### Calculated distance to the site's neighbours, change in volume per atom and maximum gap near the Fermi level of phosphorus-doped crystals

The table below lists the distance to the site's neighbours, change in volume per atom and maximum gap near the Fermi level of 12 phosphorus-doped crystals, all calculated with LDA in VASP.

<table>
<tr><th>crystal</th><th>crystal structure</th><th>defect</th><th>mean distance to neighbours (Å)</th><th>change in volume (%)</th><th>max. gap near the Fermi level (eV)</th></tr>
<tr><td>C</td><td>I4/mmm</td><td>P-doped, cell of 32 atoms</td><td>1.7115</td><td>4.1</td><td>1.85</td></tr>
<tr><td>BN</td><td>wurtzite</td><td>P-doped, cell of 36 atoms</td><td>1.7810</td><td>5.0</td><td>3.98</td></tr>
<tr><td>Ta2O5</td><td>Cmmm</td><td>P-doped, cell of 28 atoms</td><td>2.0118</td><td>1.6</td><td>0.64</td></tr>
<tr><td>Zn8SeS7</td><td>P3m1</td><td>P-doped, cell of 48 atoms</td><td>2.2695</td><td>0.0</td><td>1.58</td></tr>
<tr><td>Al2CS</td><td>R3m</td><td>P-doped, −2% biaxial strain in the (0001) plane, cell of 28 atoms</td><td>2.2903</td><td>1.0</td><td>0.67</td></tr>
<tr><td>Si</td><td>diamond</td><td>P-doped, cell of 32 atoms</td><td>2.3224</td><td>-0.8</td><td>0.44</td></tr>
<tr><td>Si7Ge</td><td>R3m</td><td>P-doped, cell of 32 atoms</td><td>2.3349</td><td>-1.1</td><td>0.32</td></tr>
<tr><td>GaAs</td><td>wurtzite</td><td>P-doped, cell of 36 atoms</td><td>2.3603</td><td>-0.7</td><td>0.58</td></tr>
<tr><td>CdSe</td><td>zinc blende</td><td>P-doped, cell of 32 atoms</td><td>2.4584</td><td>-0.9</td><td>0.40</td></tr>
<tr><td>AlAs</td><td>zinc blende</td><td>P-doped, cell of 54 atoms</td><td>2.4932</td><td>0.2</td><td>0.21</td></tr>
<tr><td>Sn4SeS7</td><td>R3m</td><td>P-doped, cell of 24 atoms</td><td>2.5694</td><td>0.2</td><td>0.34</td></tr>
<tr><td>Na4Br2O</td><td>I4/mmm</td><td>P-doped, cell of 35 atoms</td><td>2.5697</td><td>8.1</td><td>1.28</td></tr>
</table>

The change in volume per atom and the maximum gap near the Fermi level tend to rise together: where the change in volume per atom is larger, the maximum gap near the Fermi level is usually larger too. A case that runs against it is P-doped AlAs, whose change in volume per atom of 0.2 % exceeds the -0.8 % of P-doped Si, while its maximum gap near the Fermi level of 0.21 eV is smaller than the value for P-doped Si, 0.44 eV. The change in volume per atom is largest for P-doped Na4Br2O, at 8.1 %, and smallest for P-doped Si7Ge, at -1.1 %.